# The distance to the site's neighbours and substitution energy of mercury-doped crystals

Calculations with LDA in VASP gave the distance to the site's neighbours and substitution energy of 9 mercury-doped crystals, which are collected in the table below.

| crystal | crystal structure | defect | mean distance to neighbours (Å) | substitution energy (eV) |
|---|---|---|---|---|
| AuPd | R-3m | Hg-doped, cell of 32 atoms | 2.811 | -0.3 |
| Al5GaPN5 | P3m1 | Hg-doped, cell of 36 atoms | 2.244 | 4.2 |
| Sc3AlInN5 | R3m | Hg-doped, cell of 40 atoms | 2.301 | 6.5 |
| Ga3InSb4 | R3m | Hg-doped, cell of 32 atoms | 2.719 | 0.6 |
| Mg5Te3Se2 | R-3m | Hg-doped, cell of 30 atoms | 2.915 | 2.3 |
| AlIn2Sb2As | Imm2 | Hg-doped, cell of 30 atoms | 2.694 | 0.9 |
| RbLiO | P6_3/mmc | Hg-doped, cell of 24 atoms | 2.308 | 3.7 |
| AlRu | CsCl type | Hg-doped, cell of 32 atoms | 2.625 | 3.3 |
| CuAuO | Cmme | Hg-doped, cell of 24 atoms | 2.482 | -0.3 |

Of the crystals in the table, Hg-doped Mg5Te3Se2 had the largest distance to the site's neighbours, at 2.915 Å, and Hg-doped Al5GaPN5 the smallest, at 2.244 Å. The distance to the site's neighbours and the substitution energy generally moved in opposite directions: a larger distance to the site's neighbours mostly went with a lower substitution energy.

One exception was Hg-doped Mg5Te3Se2, whose distance to the site's neighbours of 2.915 Å was larger than the 2.482 Å of Hg-doped CuAuO, while its substitution energy, 2.3 eV, was higher than that of Hg-doped CuAuO, -0.3 eV. The crystals Hg-doped Sc3AlInN5 and Hg-doped RbLiO had nearly the same distance to the site's neighbours (2.301 Å and 2.308 Å) but clearly different values of substitution energy (6.5 eV and 3.7 eV). All defects were treated as neutral, and their energies referred to atoms exchanged with the pure elements.